## Results for crystals that contain cobalt: densities of states near the Fermi level

For 9 crystals that contain cobalt, densities of states near the Fermi level were calculated with PBE in FLEUR MaX-R8.1. The table sums up what came out. The crystal structures had been relaxed beforehand with LDA. The average atomic mass needs no calculation of this kind, since the formula fixes it.

| crystal | mean atomic mass (u) | DOS within 0.2 eV of the Fermi level (states/eV per atom) |
|---|---|---|
| Al2Co (Cmmm) | 37.6 | 0.4 |
| TiCo2 (cubic Laves) | 55.2 | 1.3 |
| Mn3Co4 (R-3m) | 57.2 | 1.6 |
| Co4Ni3Cu (Pmmm) | 59.4 | 1.1 |
| Co2Ni2Cu (R3m) | 59.8 | 1.0 |
| AlCo2Mo (Heusler) | 60.2 | 0.9 |
| ZrCo2 (cubic Laves) | 69.7 | 1.2 |
| HfCo2 (cubic Laves) | 98.8 | 1.3 |
| InCoCuAu (F-43m) | 108.6 | 0.7 |

There is no obvious pattern connecting mean atomic mass with density of states near the Fermi level in the table. The series TiCo2 1.3 states/eV per atom, ZrCo2 1.2 states/eV per atom, HfCo2 1.3 states/eV per atom swaps one element for the next one down its group, but the density of states near the Fermi level goes up at some steps and down at others.